## Computed density and bulk modulus of crystals that contain gold

The table lists the density and bulk modulus of 7 crystals that contain gold, calculated with PBEsol in VASP.

| crystal | density (g/cm³) | bulk modulus (GPa) |
|---|---|---|
| Rb2KAu3Sb2 (R-3m) | 6.858 | 20.23 |
| YInAu2 (Heusler) | 12.179 | 106.57 |
| InAg2Au (P4/mmm) | 12.319 | 115.08 |
| Au3N (ReO3 type) | 13.180 | 120.34 |
| Cu4AuSn (F-43m) | 11.317 | 138.02 |
| AgAuPt2 (C2/m) | 18.313 | 214.00 |
| Ta3Au (Fm-3m) | 17.698 | 215.88 |

There is a positive tendency: where the bulk modulus is higher, the density is usually higher. Cu4AuSn is an exception to this: its bulk modulus is higher than that of InAg2Au (138.02 GPa against 115.08 GPa), yet its density is lower (11.317 g/cm³ against 12.319 g/cm³). Across the table, AgAuPt2 is at the top end of the density range with 18.313 g/cm³, and Rb2KAu3Sb2 is at the bottom end with 6.858 g/cm³.